### Crystals that contain arsenic, mean nearest-neighbour distance, density, formation energy and transverse speed of sound

Below are mean nearest-neighbour distance, density, formation energy and transverse speed of sound for 8 crystals that contain arsenic. The values were computed with PBEsol, using VASP.

```
crystal        structure  mean nearest-neighbour distance (Å)  density (g/cm³)  formation energy (eV/atom)  transverse speed of sound (km/s)
RuSbAs            Pmn2_1                                2.502            8.785                       -0.32                              3.30
PdPtAs4               C2                                2.422            8.549                       -0.31                              2.36
RuAsP             Pmn2_1                                2.339            7.433                       -0.55                              4.16
BiSb6As              R3m                                2.847            7.090                        0.02                              1.91
ZnCuAs      half-Heusler                                2.518            6.888                        0.03                              1.49
Ga4InSbAs4           R3m                                2.488            5.416                       -0.22                              2.50
BaNaAs             P-6m2                                3.050            4.314                       -0.72                              1.67
Al4As3N             Pmm2                                2.185            3.794                       -0.51                              3.45
```

Crystals with a higher transverse speed of sound mostly have a smaller mean nearest-neighbour distance. Against the tendency: transverse speed of sound 3.30 km/s for RuSbAs and 2.36 km/s for PdPtAs4, mean nearest-neighbour distance 2.502 Å and 2.422 Å. The mean nearest-neighbour distance of RuSbAs is thus larger despite its higher transverse speed of sound. The highest transverse speed of sound belongs to RuAsP, at 4.16 km/s. The lowest belongs to ZnCuAs, at 1.49 km/s.